We calculated the transverse speed of sound and mean nearest-neighbour distance of 13 crystals that contain nitrogen with PET-OMat-S+D3(BJ), using UPET, and collected the results in the table below. Unlike the other columns, the mean atomic mass was derived from the formula rather than calculated.

| crystal | structure | transverse speed of sound (km/s) | mean atomic mass (u) | mean nearest-neighbour distance (Å) |
|---|---|---|---|---|
| YAlIn2N4 | Ama2 | 3.0 | 50 | 2.01 |
| YScInN3 | Cmcm | 4.2 | 48 | 2.28 |
| La3LuN4 | Pm-3m | 3.2 | 81 | 2.58 |
| Sc6Ga2InN9 | P-31m | 4.5 | 36 | 2.19 |
| Sc3AlIn2N6 | P2/m | 4.8 | 40 | 2.20 |
| Y3Al3Sb2N8 | Pm | 2.8 | 44 | 2.00 |
| Al2InAs2N | I-4m2 | 2.7 | 55 | 2.25 |
| Ga2InN3 | P3m1 | 3.6 | 49 | 1.98 |
| GaN | zinc blende | 4.2 | 42 | 1.96 |
| YScIn2N4 | P4mm | 4.0 | 52 | 2.26 |
| ScN | rock salt | 6.1 | 29 | 2.24 |
| ScAlN2 | Pmmn | 6.2 | 25 | 2.07 |
| ScInN2 | R3m | 3.0 | 47 | 2.11 |

Crystals with a higher mean atomic mass mostly showed a lower transverse speed of sound. One deviation concerned YScIn2N4 and Y3Al3Sb2N8. Although YScIn2N4 had the higher mean atomic mass, with 52 u against 44 u, its transverse speed of sound (4.0 km/s) was higher than that of Y3Al3Sb2N8 (2.8 km/s). The calculations placed ScAlN2 at the top of the range in transverse speed of sound, with 6.2 km/s, and Al2InAs2N at the bottom, with 2.7 km/s. Calculations of this kind did not establish whether all of these crystals can be made, and some exist only on paper.